Band gaps of selected crystals that contain selenium

The following table summarizes calculated band gaps for 18 crystals that contain selenium. The calculations employed PBE0 as implemented in the unnamed code. The mean atomic mass listed in the table is derived from the composition rather than from the calculations.

```
crystal     structure  band gap (eV)  mean atomic mass (u)
CaSe      zinc blende            4.8                  59.5
Li2Se    antifluorite            4.5                  31.0
MgSe      zinc blende            4.3                  51.6
MgSe         wurtzite            4.3                  51.6
K2Se     antifluorite            3.7                  52.4
MgSe        rock salt            3.4                  51.6
GeSe2           I-42d            3.2                  76.9
NaGdSe2          R-3m            3.0                  84.5
SnPSe3         P2_1/c            2.4                  77.3
InSe            P-6m2            2.1                  96.9
CdSe      zinc blende            2.1                  95.7
SnSe2       CdI2 type            2.1                  92.2
Cd2TeSe         P-4m2            1.9                 107.8
PbSe      zinc blende            1.7                 143.1
CdSe        NiAs type            1.4                  95.7
TlBiSe2          R-3m            1.1                 142.8
SnSe      zinc blende            0.9                  98.8
TiSe        NiAs type            0.0                  63.4
```

In general, the band gap is smaller where the mean atomic mass is higher, although the relation is not strict. This tendency is not without exceptions. Although InSe has the higher mean atomic mass (96.9 u against 63.4 u for TiSe), its band gap of 2.1 eV is larger than that of TiSe, 0.0 eV. The largest band gap in the table, 4.8 eV, belongs to CaSe, and the smallest, 0.0 eV, to TiSe. For the 3 entries that contain magnesium, the mean band gap amounts to 4.0 eV, as against 2.3 eV for the rest.